Calculations with MACE-MPA-0 in MACE provide the maximum zone-centre phonon frequency without LO shift and longitudinal speed of sound of the 9 crystals of four elements gathered in the table below. Unlike the other columns, the mean atomic mass requires no calculation of this kind, since it is fixed by the formula alone.

```
crystal             max. phonon at Γ, no LO shift (cm⁻¹)  longitudinal speed of sound (km/s)  mean atomic mass (u)
NaLiAl2O4 (Pc)                                    839.36                                 7.2                  18.5
La2ScAlO6 (R-3)                                   677.86                                 6.6                  44.6
AlCoBi2O6 (P4/mmm)                                609.33                                 5.3                  60.0
Zr2HfTi3N6 (Cm)                                   542.82                                 7.6                  49.0
HfCoNiSi2 (Cccm)                                  479.18                                 5.8                  70.5
LaMgPO (R-3m)                                     435.01                                 5.9                  52.5
NiPtIr2Si4 (Pm)                                   422.49                                 5.2                  93.8
ZrTi2NbSi8 (Pmm2)                                 406.13                                 7.8                  42.0
Zn5CdSeS5 (P3m1)                                  313.42                                 4.8                  56.5
```

The mean atomic mass broadly moves against the longitudinal speed of sound, so that crystals whose longitudinal speed of sound is higher tend to have a mean atomic mass that is lower. The tendency does not hold everywhere. Compared with Zn5CdSeS5, HfCoNiSi2 has the higher longitudinal speed of sound (5.8 km/s against 4.8 km/s) but a mean atomic mass that is higher, 70.5 u against 56.5 u. AlCoBi2O6, with a longitudinal speed of sound of 5.3 km/s, and NiPtIr2Si4, with 5.2 km/s, are hardly to be told apart by this measure, but their mean atomic masses, 60.0 u and 93.8 u, are clearly different.

A calculation of this kind cannot decide whether a crystal can be made, and some of the crystals here exist only on paper.